The table below lists the density and formation energy of 16 crystals that contain zinc, all calculated with PET-OMAD-S in UPET 0.3.1.

```
crystal                  density (g/cm³)  formation energy (eV/atom)
Zn2SeS (F-43m)                      4.84                      -0.740
Zn3Se2S (P3m1)                      5.02                      -0.715
Sr3Zn6Sb3AsP2 (P31m)                5.48                      -0.546
MgZnCd4Te4Se2 (P3m1)                5.43                      -0.532
ZnBeTeSe (Ima2)                     5.25                      -0.508
Mg2ZnCd2HgTe6 (P1)                  5.49                      -0.483
MgZn4Te5 (R3m)                      5.29                      -0.478
Zn4Te3S (Cm)                        5.47                      -0.470
ZnPbSeS (Pmm2)                      6.36                      -0.424
Zn4Cd2Hg2P4Br3Cl (Fmm2)             5.26                      -0.387
YZn (CsCl type)                     5.87                      -0.366
ZnCu2GeSe4 (I-4)                    5.64                      -0.343
ZnIn2Te4 (I-4)                      5.86                      -0.325
ZnAu2SnSe4 (Aem2)                   7.24                      -0.160
Ta2ZnMo (Heusler)                  13.50                       0.045
Zn2Bi (P6_3/mmc)                    9.00                       0.233
```

The formation energy is highest for Zn2Bi, at 0.233 eV/atom, and lowest for Zn2SeS, at -0.740 eV/atom. If we order the crystals by formation energy, the density mostly increases along the list, so a higher formation energy tends to come with a higher density. One exception is Zn4Cd2Hg2P4Br3Cl compared with Sr3Zn6Sb3AsP2. Its formation energy of -0.387 eV/atom exceeds the -0.546 eV/atom of Sr3Zn6Sb3AsP2, while its density of 5.26 g/cm³ is lower than the 5.48 g/cm³ of Sr3Zn6Sb3AsP2. Among the crystals, 4 contain sulfur. Their mean formation energy is -0.587 eV/atom, against -0.321 eV/atom for the others.